Table of maximum gap near the Fermi level and maximum shift of a host atom for point defects in crystals that contain manganese

For 8 point defects in crystals that contain manganese, the table gives maximum gap near the Fermi level and maximum shift of a host atom as calculated with r2SCAN in the unnamed code.

```
crystal,crystal structure,defect,max. gap near the Fermi level (eV),max. shift of a host atom (Å)
MnCO3,R-3c,"C vacancy, cell of 39 atoms",1.1,0.47
MnS,I-4m2,"S interstitial, cell of 33 atoms",0.7,0.44
MnNiHO3,Cmc2_1,"Mn vacancy, cell of 23 atoms",0.6,0.33
MnCdSe2,Cm,"H interstitial, cell of 33 atoms",1.2,0.31
Cs2MnTe2,Ibam,"H interstitial, cell of 31 atoms",1.6,0.30
Ba2MnMoO6,Fm-3m,"Ba vacancy, cell of 29 atoms",0.7,0.28
MgMnTeO6,P312,"O vacancy, cell of 26 atoms",1.1,0.26
Rb2MnS2,Ibam,"S vacancy, cell of 29 atoms",0.9,0.16
```

The maximum shift of a host atom ranges from 0.16 Å for the S vacancy in Rb2MnS2 to 0.47 Å for the C vacancy in MnCO3. In this table, maximum gap near the Fermi level and maximum shift of a host atom show no clear relation.